**Table of change in volume per atom, distance to the site's neighbours and substitution energy for point defects in crystals that contain phosphorus**

This table contains 9 point defects in crystals that contain phosphorus. Their change in volume per atom, distance to the site's neighbours and substitution energy were computed with MACE-MPA-0 in MACE.

```
crystal      crystal structure                      defect  change in volume (%)  mean distance to neighbours (Å)  substitution energy (eV)
Al4Ga4As3P5                 Cm   C-doped, cell of 32 atoms                −2.794                             2.06                       2.3
Al2AsP                    P3m1  Sn-doped, cell of 36 atoms                 1.201                             2.66                       1.9
GaB2P3                   I-4m2  Ge-doped, cell of 30 atoms                 0.865                             2.04                       0.9
NbP                     I4_1md  As-doped, cell of 36 atoms                 0.662                             2.55                       0.7
GaInP2                   P-4m2  Cd-doped, cell of 32 atoms                 1.212                             2.58                       0.5
AlGa2P3                   Imm2  Te-doped, cell of 30 atoms                 2.324                             2.68                       0.5
AlP                   wurtzite  Ga-doped, cell of 36 atoms                 0.088                             2.38                       0.4
Al4P3N                   P-43m  Se-doped, cell of 32 atoms                 0.533                             2.50                      −0.4
Ga2PN                       Cm   S-doped, cell of 32 atoms                 0.175                             2.43                      −0.5
```

The change in volume per atom ranges from −2.794 % for C-doped Al4Ga4As3P5 to 2.324 % for Te-doped AlGa2P3. In most cases, the distance to the site's neighbours is larger where the change in volume per atom is larger. The tendency is not followed by Ge-doped GaB2P3 and S-doped Ga2PN. Although the change in volume per atom of Ge-doped GaB2P3 is larger (0.865 % against 0.175 %), its distance to the site's neighbours is smaller than that of S-doped Ga2PN (2.04 Å against 2.43 Å).

Neutral defects are assumed throughout, and their energies are referred to the pure elements, with which atoms are exchanged.